**Crystals of space group P6/mmm: calculated volume per atom and density**

We calculated the volume per atom and density of 11 crystals of space group P6/mmm with PBE in VASP. The results are collected in the table below. The column with the mean atomic mass was not calculated. It is obtained from the formula of each crystal.

```json
[
  {"crystal": "B3C", "volume per atom (Å³)": 7.36, "density (g/cm³)": 2.51, "mean atomic mass (u)": 11.11},
  {"crystal": "LiAl2", "volume per atom (Å³)": 17.89, "density (g/cm³)": 1.88, "mean atomic mass (u)": 20.30},
  {"crystal": "Si3C", "volume per atom (Å³)": 12.59, "density (g/cm³)": 3.17, "mean atomic mass (u)": 24.07},
  {"crystal": "Ti2BN3", "volume per atom (Å³)": 10.91, "density (g/cm³)": 3.77, "mean atomic mass (u)": 24.76},
  {"crystal": "RuB4", "volume per atom (Å³)": 8.88, "density (g/cm³)": 5.40, "mean atomic mass (u)": 28.86},
  {"crystal": "SnH2", "volume per atom (Å³)": 10.67, "density (g/cm³)": 6.26, "mean atomic mass (u)": 40.24},
  {"crystal": "Na2LuSi", "volume per atom (Å³)": 44.27, "density (g/cm³)": 2.33, "mean atomic mass (u)": 62.26},
  {"crystal": "NaIn2", "volume per atom (Å³)": 27.19, "density (g/cm³)": 5.14, "mean atomic mass (u)": 84.21},
  {"crystal": "Be3Bi2", "volume per atom (Å³)": 23.26, "density (g/cm³)": 6.35, "mean atomic mass (u)": 89.00},
  {"crystal": "TiIn2Te3", "volume per atom (Å³)": 35.43, "density (g/cm³)": 5.16, "mean atomic mass (u)": 110.05},
  {"crystal": "GaTl2", "volume per atom (Å³)": 28.48, "density (g/cm³)": 9.30, "mean atomic mass (u)": 159.49}
]
```

Na2LuSi has the largest volume per atom, 44.27 Å³. B3C has the smallest, 7.36 Å³. As a rule of thumb for this table, the larger the volume per atom, the higher the mean atomic mass. Not every pair of crystals follows it.

LiAl2 and RuB4 do not follow this tendency. LiAl2 has the larger volume per atom (17.89 Å³ against 8.88 Å³), but its mean atomic mass is lower (20.30 u against 28.86 u). The tendency also fails for Si3C and SnH2. Si3C has the larger volume per atom of the two (12.59 Å³ and 10.67 Å³), yet the mean atomic mass of Si3C, 24.07 u, is lower than the 40.24 u of SnH2. Compared with measurements, PBE usually overestimates volumes slightly and so underestimates densities slightly.